## Computed work function, mean nearest-neighbour distance and density of states near the Fermi level in films with (001) faces

For 12 films with (001) faces I calculated the work function, mean nearest-neighbour distance and density of states near the Fermi level with PBEsol, using GPAW. The results are in the table.

| crystal | crystal structure | film | work function (eV) | mean nearest-neighbour distance (Å) | DOS within 0.2 eV of the Fermi level (states/eV per atom) |
|---|---|---|---|---|---|
| AlAs(001) | rock salt | 10.5 Å | 4.9 | 2.56 | 0.37 |
| Ti3Si2Ge10(001) | – | 11 Å, Si at the surface | 4.7 | 2.58 | 0.41 |
| WC(001) | Cmcm | 8.9 Å | 4.7 | 2.05 | 0.55 |
| CoRuSi2(001) | P2_1 | 9.1 Å | 4.6 | 2.33 | 0.47 |
| ZrGe(001) | rock salt | 10.8 Å | 4.4 | 2.67 | 0.23 |
| AlAu(001) | Pnma | 9.4 Å | 4.3 | 2.57 | 0.33 |
| W3Si4Ge2(001) | C2/m | 13.5 Å | 4.2 | 2.56 | 0.48 |
| Mo(001) | bcc | 7.8 Å | 4.1 | 2.64 | 1.38 |
| TiAl(001) | C2/m | 8.6 Å | 3.8 | 2.72 | 0.93 |
| ScGe(001) | Cmcm | 11.2 Å | 3.7 | 2.65 | 0.55 |
| Ca3GaAg2(001) | – | 14 Å, Ga at the surface | 3.2 | 2.91 | 0.63 |
| YS(001) | rock salt | 21.8 Å | 2.5 | 2.69 | 0.41 |

There was a general tendency for a larger work function to go with a smaller mean nearest-neighbour distance. One exception was Ti3Si2Ge10(001): its work function was larger than that of W3Si4Ge2(001) (4.7 eV against 4.2 eV), yet its mean nearest-neighbour distance was larger (2.58 Å against 2.56 Å). In terms of work function, AlAs(001) was at the top with 4.9 eV and YS(001) at the bottom with 2.5 eV.